For 14 crystals of two elements, basal-plane lattice thermal conductivity at 300 K and transverse speed of sound were calculated with PBEsol using Quantum ESPRESSO. The results are listed below.

```json
[
  {"crystal": "ZnTe", "structure": "wurtzite", "basal-plane lattice thermal conductivity at 300 K (W/(m K))": 16.6, "transverse speed of sound (km/s)": 2.03},
  {"crystal": "PbS", "structure": "rock salt", "basal-plane lattice thermal conductivity at 300 K (W/(m K))": 2.1, "transverse speed of sound (km/s)": 2.04},
  {"crystal": "ZnSe", "structure": "wurtzite", "basal-plane lattice thermal conductivity at 300 K (W/(m K))": 16.8, "transverse speed of sound (km/s)": 2.28},
  {"crystal": "HfO2", "structure": "I4_1/amd", "basal-plane lattice thermal conductivity at 300 K (W/(m K))": 19.3, "transverse speed of sound (km/s)": 2.40},
  {"crystal": "MgF2", "structure": "rutile", "basal-plane lattice thermal conductivity at 300 K (W/(m K))": 16.3, "transverse speed of sound (km/s)": 4.01},
  {"crystal": "GeO2", "structure": "I4_1/amd", "basal-plane lattice thermal conductivity at 300 K (W/(m K))": 32.4, "transverse speed of sound (km/s)": 4.04},
  {"crystal": "AlP", "structure": "wurtzite", "basal-plane lattice thermal conductivity at 300 K (W/(m K))": 78.4, "transverse speed of sound (km/s)": 4.34},
  {"crystal": "Li3P", "structure": "P6_3/mmc", "basal-plane lattice thermal conductivity at 300 K (W/(m K))": 3.3, "transverse speed of sound (km/s)": 4.86},
  {"crystal": "AlN", "structure": "P4_2/mnm", "basal-plane lattice thermal conductivity at 300 K (W/(m K))": 191.0, "transverse speed of sound (km/s)": 5.56},
  {"crystal": "SiO2", "structure": "I4_1/amd", "basal-plane lattice thermal conductivity at 300 K (W/(m K))": 84.6, "transverse speed of sound (km/s)": 6.39},
  {"crystal": "SiO2", "structure": "rutile", "basal-plane lattice thermal conductivity at 300 K (W/(m K))": 62.4, "transverse speed of sound (km/s)": 7.04},
  {"crystal": "BP", "structure": "wurtzite", "basal-plane lattice thermal conductivity at 300 K (W/(m K))": 465.1, "transverse speed of sound (km/s)": 7.38},
  {"crystal": "SiC", "structure": "wurtzite", "basal-plane lattice thermal conductivity at 300 K (W/(m K))": 511.8, "transverse speed of sound (km/s)": 7.57},
  {"crystal": "BN", "structure": "wurtzite", "basal-plane lattice thermal conductivity at 300 K (W/(m K))": 715.7, "transverse speed of sound (km/s)": 10.54}
]
```

Basal-plane lattice thermal conductivity at 300 K and transverse speed of sound tend to rise together: where basal-plane lattice thermal conductivity at 300 K is higher, transverse speed of sound is usually higher. HfO2 and Li3P do not fit this pattern. Basal-plane lattice thermal conductivity at 300 K is higher for HfO2 (19.3 W/(m K) against 3.3 W/(m K)), while its transverse speed of sound is lower (2.40 km/s against 4.86 km/s). Another exception: ZnSe has a higher basal-plane lattice thermal conductivity at 300 K than MgF2 (16.8 W/(m K) versus 16.3 W/(m K)), while its transverse speed of sound is lower (2.28 km/s versus 4.01 km/s). Of all entries, BN shows the highest basal-plane lattice thermal conductivity at 300 K and PbS the lowest: 715.7 W/(m K) against 2.1 W/(m K).